For this exercise we take 10 films that contain titanium and tabulate their surface energy, ionisation energy and electron affinity, values that were calculated with LDA using VASP.

| crystal | crystal structure | film | surface energy (J/m²) | ionisation energy (eV) | electron affinity (eV) |
|---|---|---|---|---|---|
| Ti3O5(001) | Cmcm | 4.9 Å | 1.252 | 5.0 | 4.32 |
| TiBrCl(100) | P4/nmm | 6.6 Å | 0.396 | 3.8 | 3.65 |
| TiZnMoO6(010) | Cm | 5.5 Å | 0.825 | 7.5 | 5.33 |
| TiNbO4(100) | P-42_1m | 9.4 Å | 1.162 | 4.9 | 4.83 |
| Cs2TiIBrCl4(100) | I4mm | 7.4 Å | 0.153 | 6.5 | 4.94 |
| TiSnO4(100) | I-4m2 | 3.8 Å | 0.854 | 8.1 | 5.10 |
| TiPtGe(110) | half-Heusler | 10.4 Å | 2.284 | 4.6 | 4.43 |
| Sr2HfTiO6(100) | I4/m | 8.3 Å | 1.416 | 6.5 | 3.49 |
| NaTiAsCl(11-20) | R3m | 7.0 Å | 0.384 | 3.4 | 3.36 |
| TiClF(11-20) | P6_3/mmc | 8.1 Å | 0.186 | 4.3 | 4.28 |

Of all the crystals in the table, TiZnMoO6(010) has the largest electron affinity, 5.33 eV, and NaTiAsCl(11-20) the smallest, 3.36 eV. There is a general tendency for the ionisation energy to be higher in crystals whose electron affinity is larger, even if not every pair follows it. One exception is TiPtGe(110) compared with Sr2HfTiO6(100). Its electron affinity of 4.43 eV exceeds the 3.49 eV of Sr2HfTiO6(100), while its ionisation energy of 4.6 eV is lower than the 6.5 eV of Sr2HfTiO6(100).